**Computed c-axis thermal expansion coefficient at 300 K, Young's modulus and elastic constant C33 of crystals of space group P4/mmm**

For 9 crystals of space group P4/mmm, the c-axis thermal expansion coefficient at 300 K, Young's modulus and elastic constant C33 were obtained from PET-OMAD-S calculations carried out in UPET, and the results are compiled below.

```
crystal  c-axis thermal expansion coefficient at 300 K (×10⁻⁶/K)  Young's modulus (GPa)  C33 (GPa)
K2PdBr4                                                    65.30                  17.30         20
Cd3SnS4                                                    17.67                  82.18        136
Al3Cu                                                     -11.40                 101.69        146
ZrHfGe2                                                     9.11                 141.82        292
NbRh                                                        1.56                 203.14        350
TaRh                                                       10.16                 218.02        381
TaPd                                                        7.50                 236.28        333
NbAlRu2                                                     8.33                 295.67        397
Hf3TiN4                                                     5.88                 386.53        543
```

In most cases, the Young's modulus is higher where the elastic constant C33 is higher. One counterexample is found in NbRh, whose elastic constant C33 is higher than that of TaPd (350 GPa against 333 GPa) while its Young's modulus is lower (203.14 GPa against 236.28 GPa). The Young's moduli range from 17.30 GPa for K2PdBr4 to 386.53 GPa for Hf3TiN4.